## Calculated mean nearest-neighbour distance and Fermi velocity for crystals with the rock-salt structure

The following table covers 9 crystals with the rock-salt structure and gives their mean nearest-neighbour distance and Fermi velocity as calculated with r2SCAN in the unnamed code.

```
crystal  mean nearest-neighbour distance (Å)  mean Fermi velocity (×10⁵ m/s)
TiP                                    2.491                           5.345
NdS                                    2.888                           2.404
NiSi                                   2.353                           8.355
HgS                                    2.760                           5.171
BAs                                    2.301                          12.903
HgTe                                   3.045                           7.740
BP                                     2.160                          11.725
ZnSe                                   2.658                           4.169
BeTe                                   2.685                           6.679
```

The Fermi velocity ranges from 2.404 ×10⁵ m/s for NdS up to 12.903 ×10⁵ m/s for BAs. In general, where the mean nearest-neighbour distance is larger, the Fermi velocity is lower. The trend fails for HgTe against ZnSe: HgTe leads in mean nearest-neighbour distance (3.045 Å against 2.658 Å), but its Fermi velocity is higher (7.740 ×10⁵ m/s against 4.169 ×10⁵ m/s).